## Ionisation energy, band gap, electron affinity and surface energy of films with (001) faces

For 9 films with (001) faces, the ionisation energy, band gap, electron affinity and surface energy were computed at the PBE level with VASP 6.6.1. The results are collected in the table.

```json
[
  {"crystal": "HfGeO4(001)", "crystal structure": "I4_1/a", "film": "8.0 Å", "ionisation energy (eV)": 7.49, "band gap (eV)": 3.5, "electron affinity (eV)": 4.0, "surface energy (J/m²)": 0.892},
  {"crystal": "NaTaO3(001)", "crystal structure": "Pnma", "film": "8.3 Å", "ionisation energy (eV)": 6.10, "band gap (eV)": 2.3, "electron affinity (eV)": 3.8, "surface energy (J/m²)": 1.097},
  {"crystal": "SnS2(001)", "crystal structure": "Fd-3m", "film": "5.3 Å", "ionisation energy (eV)": 5.93, "band gap (eV)": 1.2, "electron affinity (eV)": 4.8, "surface energy (J/m²)": 0.280},
  {"crystal": "MnMoO4(001)", "crystal structure": "P2/c", "film": "9.9 Å", "ionisation energy (eV)": 5.66, "band gap (eV)": 0.9, "electron affinity (eV)": 4.8, "surface energy (J/m²)": 0.624},
  {"crystal": "ZrO2(001)", "crystal structure": "P4_2/mnm", "film": "8.2 Å", "ionisation energy (eV)": 5.18, "band gap (eV)": 3.0, "electron affinity (eV)": 2.2, "surface energy (J/m²)": 1.757},
  {"crystal": "LaLuO3(001)", "crystal structure": "P2_1/m", "film": "13.3 Å", "ionisation energy (eV)": 4.05, "band gap (eV)": 2.7, "electron affinity (eV)": 1.3, "surface energy (J/m²)": 1.568},
  {"crystal": "LuN(001)", "crystal structure": "rock salt", "film": "7.1 Å", "ionisation energy (eV)": 3.27, "band gap (eV)": 0.4, "electron affinity (eV)": 2.9, "surface energy (J/m²)": 1.167},
  {"crystal": "YN(001)", "crystal structure": "rock salt", "film": "12.3 Å", "ionisation energy (eV)": 3.22, "band gap (eV)": 0.2, "electron affinity (eV)": 3.0, "surface energy (J/m²)": 0.989},
  {"crystal": "BaSiN2(001)", "crystal structure": "Cmce", "film": "3.8 Å", "ionisation energy (eV)": 2.73, "band gap (eV)": 1.3, "electron affinity (eV)": 1.5, "surface energy (J/m²)": 1.083}
]
```

The surface energy is mostly lower where the electron affinity is larger. An exception is formed by LuN(001) and BaSiN2(001): the electron affinity of LuN(001) (2.9 eV) is larger than that of BaSiN2(001) (1.5 eV), yet its surface energy (1.167 J/m²) is higher than that of BaSiN2(001) (1.083 J/m²).